# Iron-doped crystals that contain cobalt and their calculated distance to the site's neighbours and change in volume per atom

The distance to the site's neighbours and change in volume per atom of 10 iron-doped crystals that contain cobalt are listed in the table below. All values were calculated at the PBE level with VASP.

```
crystal   crystal structure                      defect  mean distance to neighbours (Å)  change in volume (%)
CoF2               P4_2/mnm  Fe-doped, cell of 24 atoms                            2.062                 0.463
CoNiO2                 R-3m  Fe-doped, cell of 28 atoms                            2.088                 0.582
CoCO3                  R-3c  Fe-doped, cell of 40 atoms                            2.122                 0.364
BeCo              CsCl type  Fe-doped, cell of 32 atoms                            2.302                 1.792
CoNiSi4                Pmmn  Fe-doped, cell of 24 atoms                            2.312                 0.115
Co3NiSi8               Fmmm  Fe-doped, cell of 24 atoms                            2.314                 0.179
CoNi3Si8               Pmmm  Fe-doped, cell of 24 atoms                            2.314                -0.852
Al6Co5Ru             P4/mmm  Fe-doped, cell of 24 atoms                            2.473                 0.086
MnCoSb4                P2/m  Fe-doped, cell of 24 atoms                            2.566                -0.092
AlCoIr2               P-3m1  Fe-doped, cell of 32 atoms                            2.695                 0.203
```

The distance to the site's neighbours ranges from 2.062 Å for Fe-doped CoF2 to 2.695 Å for Fe-doped AlCoIr2. A tendency for the distance to the site's neighbours to be smaller in crystals whose change in volume per atom is larger can be seen in the table. A deviation is observed for Fe-doped AlCoIr2 compared with Fe-doped CoNi3Si8. Its change in volume per atom is larger (0.203 % against -0.852 %), but its distance to the site's neighbours (2.695 Å) is larger than that of Fe-doped CoNi3Si8 (2.314 Å). An additional counterexample is provided by Fe-doped BeCo relative to Fe-doped CoF2. The larger change in volume per atom is found for Fe-doped BeCo (1.792 %, as opposed to 0.463 %), while the distance to the site's neighbours of Fe-doped BeCo, at 2.302 Å, is larger than that of Fe-doped CoF2 at 2.062 Å.